Given below: volume per atom, density and lattice parameter c of 8 crystals of space group Pca2_1. All values were calculated with PBE, using VASP 6.6.1.

| crystal | volume per atom (Å³) | density (g/cm³) | c (Å) |
|---|---|---|---|
| GaInP2 | 23.46 | 4.362 | 6.6248 |
| HfO2 | 11.25 | 10.354 | 5.0788 |
| LiSiNO | 10.04 | 2.688 | 4.7856 |
| TiNbO4 | 11.77 | 4.814 | 5.6251 |
| ZrO2 | 11.61 | 5.874 | 5.1300 |
| In2AsP | 25.53 | 5.455 | 7.4094 |
| Al2SbAs | 26.66 | 3.902 | 6.9253 |
| GaAlN2 | 11.19 | 4.628 | 5.1373 |

Lattice parameter c: maximum 7.4094 Å (In2AsP), minimum 4.7856 Å (LiSiNO). Crystals with a larger lattice parameter c mostly have a larger volume per atom as well. Counterexample: In2AsP and Al2SbAs. Lattice parameter c: 7.4094 Å and 6.9253 Å. Volume per atom: 25.53 Å³ and 26.66 Å³. So In2AsP has the larger lattice parameter c and yet the smaller volume per atom. The 4 crystals that contain oxygen have a mean lattice parameter c of 5.1549 Å, the others one of 6.5242 Å.